## Calculated band gap, volume per atom and density of crystals of space group P6_3/mmc

For 7 crystals of space group P6_3/mmc, the table gives band gap, volume per atom and density. The values come from r2SCAN calculations that I run in VASP. The column with the mean atomic mass needs no calculation beyond the formula.

```json
[
  {"crystal": "KF", "band gap (eV)": 5.95, "volume per atom (Å³)": 22.9, "mean atomic mass (u)": 29.05, "density (g/cm³)": 2.1},
  {"crystal": "InP", "band gap (eV)": 0.00, "volume per atom (Å³)": 25.0, "mean atomic mass (u)": 72.90, "density (g/cm³)": 4.8},
  {"crystal": "Tl", "band gap (eV)": 0.00, "volume per atom (Å³)": 29.9, "mean atomic mass (u)": 204.38, "density (g/cm³)": 11.3},
  {"crystal": "Y", "band gap (eV)": 0.00, "volume per atom (Å³)": 33.4, "mean atomic mass (u)": 88.91, "density (g/cm³)": 4.4},
  {"crystal": "KCl", "band gap (eV)": 5.35, "volume per atom (Å³)": 38.6, "mean atomic mass (u)": 37.27, "density (g/cm³)": 1.6},
  {"crystal": "KBr", "band gap (eV)": 4.77, "volume per atom (Å³)": 44.8, "mean atomic mass (u)": 59.50, "density (g/cm³)": 2.2},
  {"crystal": "KI", "band gap (eV)": 4.35, "volume per atom (Å³)": 55.6, "mean atomic mass (u)": 83.00, "density (g/cm³)": 2.5}
]
```

- As a rule, though not a strict one, a crystal with a larger band gap has a lower density.
- Against this tendency, KF has a larger band gap than KCl (5.95 eV against 5.35 eV) and yet a higher density (2.1 g/cm³ against 1.6 g/cm³).
- Averaged over the crystals that contain potassium, 4 in all, the band gap is 5.10 eV. For the rest it is 0.00 eV.